Calculated values of minimum optical phonon frequency, shear modulus and maximum zone-centre phonon frequency without LO shift are given for 16 crystals that contain antimony. The calculations used MACE-MPA-0+D3(BJ) in MACE 0.3.16.

\begin{tabular}{lrrrr}
\hline
crystal & structure & min. optical phonon at Γ (cm⁻¹) & shear modulus (GPa) & max. phonon at Γ, no LO shift (cm⁻¹) \\
\hline
Al2InSbAs2 & Cm & 58.20 & 27 & 351.01 \\
ScSb3Te4Se2 & R3m & 22.40 & 17 & 228.42 \\
Sb2Te2Se & P-1 & 37.57 & 17 & 184.18 \\
ScSb3Te2Se4 & R3m & 20.27 & 17 & 253.58 \\
Bi3SbS6 & R-3m & 46.79 & 17 & 275.35 \\
Al5SbAs4 & R3m & 44.70 & 32 & 374.97 \\
Al2SbAs & R3m & 59.28 & 28 & 349.51 \\
Sb2SeSI2 & Pmc2\_1 & 23.49 & 10 & 285.33 \\
BiSbTe2S & C2/m & 46.02 & 18 & 231.22 \\
Ga4SbAsP2 & P-42m & 71.28 & 38 & 341.97 \\
ScGaIn2Sb4 & P3m1 & 15.54 & 10 & 215.08 \\
Ga4In3Sb4As3 & R3m & 21.76 & 22 & 241.51 \\
Al5Sb2As3 & R3m & 40.41 & 29 & 361.46 \\
Al2BSbAs2 & Cm & 78.01 & 31 & 440.52 \\
Ga2In4Sb3P3 & Cm & 35.97 & 23 & 330.67 \\
GeSnSb4Te8 & Cm & 40.27 & 16 & 170.08 \\
\hline
\end{tabular}

On the whole, the shear modulus rises with the minimum optical phonon frequency. For GeSnSb4Te8 and Ga4In3Sb4As3 the order is different: GeSnSb4Te8 has the higher minimum optical phonon frequency (40.27 cm⁻¹ versus 21.76 cm⁻¹), while its shear modulus (16 GPa) is lower than that of Ga4In3Sb4As3 (22 GPa). Similarly, Bi3SbS6 has a higher minimum optical phonon frequency than Ga2In4Sb3P3, at 46.79 cm⁻¹ compared with 35.97 cm⁻¹, while its shear modulus is lower, at 17 GPa compared with 23 GPa. The minimum optical phonon frequency of Al2BSbAs2 is the highest in the table, at 78.01 cm⁻¹, and that of ScGaIn2Sb4 the lowest, at 15.54 cm⁻¹. Of the entries, 3 contain scandium. Their mean minimum optical phonon frequency is 19.40 cm⁻¹, compared with 46.44 cm⁻¹ for the others.

Whether each of these crystals can actually be made is not settled by such calculations. Some are known only on paper.